Here 10 crystals of three elements are listed with minimum direct gaps. These values were calculated in GPAW with HSE06@PBE. These calculations start from structures relaxed with r2SCAN. The mean atomic mass is taken from the formula, not from the calculations.

```
crystal    structure  mean atomic mass (u)  minimum direct gap (eV)
MgZnS2            Cm                 38.45                     3.95
Mg2SeS          P3m1                 39.91                     3.76
K6Br4O          R-3c                 51.84                     3.25
Te6Br2O11       Cmcm                 57.97                     3.65
LuGaO3      P6_3/mmc                 58.54                     4.55
La3YO6            Cm                 60.16                     5.78
KAuCl4        P2_1/c                 62.98                     2.75
Cd3Se2S        I-4m2                 87.87                     1.49
MgCdTe2          R3m                 97.98                     2.02
Pb2TeSe           Cm                155.24                     0.95
```

The minimum direct gap ranges from 0.95 eV for Pb2TeSe to 5.78 eV for La3YO6. Where the mean atomic mass is higher, the minimum direct gap is usually smaller. One exception is La3YO6. Its mean atomic mass of 60.16 u exceeds the 39.91 u of Mg2SeS. Its minimum direct gap, 5.78 eV, is nevertheless larger than the 3.76 eV of Mg2SeS. Split the table by whether the crystals contain oxygen. The 4 that do have a mean minimum direct gap of 4.31 eV. The others have a mean of 2.49 eV.